Calculated densities, crystals that contain technetium

This entry records the densities of 19 crystals that contain technetium. The values came from PBE calculations run in VASP. Unlike the other columns, the mean atomic mass followed directly from the formula.

```json
[
  {"crystal": "TcW3", "structure": "Pm-3n", "mean atomic mass (u)": 162, "density (g/cm³)": 17.18},
  {"crystal": "TaNbTc2", "structure": "Heusler", "mean atomic mass (u)": 117, "density (g/cm³)": 12.08},
  {"crystal": "CoTc3", "structure": "Imm2", "mean atomic mass (u)": 87, "density (g/cm³)": 10.91},
  {"crystal": "CoTc3", "structure": "Cu3Au type", "mean atomic mass (u)": 87, "density (g/cm³)": 10.94},
  {"crystal": "CoTc", "structure": "C2/m", "mean atomic mass (u)": 78, "density (g/cm³)": 10.52},
  {"crystal": "CoTc", "structure": "P4/mmm", "mean atomic mass (u)": 78, "density (g/cm³)": 10.56},
  {"crystal": "NiTc", "structure": "P4/mmm", "mean atomic mass (u)": 78, "density (g/cm³)": 10.33},
  {"crystal": "NiTc", "structure": "P4/nmm", "mean atomic mass (u)": 78, "density (g/cm³)": 10.26},
  {"crystal": "Tc2N", "structure": "P6_3/mmc", "mean atomic mass (u)": 69, "density (g/cm³)": 10.32},
  {"crystal": "Co3Tc", "structure": "Imm2", "mean atomic mass (u)": 68, "density (g/cm³)": 9.89},
  {"crystal": "Co3Tc", "structure": "Cu3Au type", "mean atomic mass (u)": 68, "density (g/cm³)": 10.05},
  {"crystal": "TcN", "structure": "NiAs type", "mean atomic mass (u)": 56, "density (g/cm³)": 9.61},
  {"crystal": "TcN", "structure": "Pm-3m", "mean atomic mass (u)": 56, "density (g/cm³)": 8.51},
  {"crystal": "TcN", "structure": "rock salt", "mean atomic mass (u)": 56, "density (g/cm³)": 9.35},
  {"crystal": "TcN", "structure": "zinc blende", "mean atomic mass (u)": 56, "density (g/cm³)": 7.80},
  {"crystal": "Ag2ReTcO8", "structure": "I-4", "mean atomic mass (u)": 52, "density (g/cm³)": 5.90},
  {"crystal": "AgTcO4", "structure": "I4_1/a", "mean atomic mass (u)": 45, "density (g/cm³)": 5.15},
  {"crystal": "TcO3", "structure": "ReO3 type", "mean atomic mass (u)": 36, "density (g/cm³)": 4.58},
  {"crystal": "KTcO4", "structure": "I4_1/a", "mean atomic mass (u)": 33, "density (g/cm³)": 3.07}
]
```

Crystals with a higher density mostly had a higher mean atomic mass as well. Against this tendency, the mean atomic mass of Tc2N (69 u) was lower than that of NiTc (P4/nmm) (78 u), even though Tc2N had the higher density (10.32 g/cm³ against 10.26 g/cm³). The density was highest for TcW3 (17.18 g/cm³) and lowest for KTcO4 (3.07 g/cm³).

The densities from PBE were likely slightly too low, since this method usually gives volumes slightly larger than measured.